Results for crystals that contain indium: minimum direct gap, density and volume per atom

Calculations with rVV10, carried out in the unnamed plane-wave code, provide the minimum direct gap, density and volume per atom of the 8 crystals that contain indium listed below.

| crystal | structure | minimum direct gap (eV) | density (g/cm³) | volume per atom (Å³) |
|---|---|---|---|---|
| AlInP2 | P-4m2 | 1.4 | 3.580 | 23.626 |
| In2SiS3 | P-1 | 1.7 | 3.741 | 26.182 |
| GaInS3 | Cmc2_1 | 1.4 | 4.033 | 23.115 |
| In2S3 | Cmc2_1 | 0.9 | 4.377 | 24.721 |
| InGe2SbS5 | P3m1 | 0.8 | 4.410 | 22.684 |
| InGeSb3S7 | P3m1 | 0.6 | 4.473 | 24.042 |
| GaInBN3 | Amm2 | 0.4 | 5.006 | 13.122 |
| InGeBi3Se7 | P3m1 | 0.4 | 6.711 | 28.190 |

The density ranges from 3.580 g/cm³ for AlInP2 to 6.711 g/cm³ for InGeBi3Se7. As a rule, though not without exceptions, the crystals with the higher density are those with the smaller minimum direct gap. This does not hold for In2SiS3 and AlInP2. The density is 3.741 g/cm³ for In2SiS3 and 3.580 g/cm³ for AlInP2, whereas the minimum direct gap is 1.7 eV for In2SiS3 and 1.4 eV for AlInP2, so that the minimum direct gap of In2SiS3 is larger. Averaged over the 3 crystals that contain germanium, the density is 5.198 g/cm³. For the others, the average is 4.147 g/cm³. The calculations say nothing about whether these crystals can be made, and some of them have so far existed only on paper.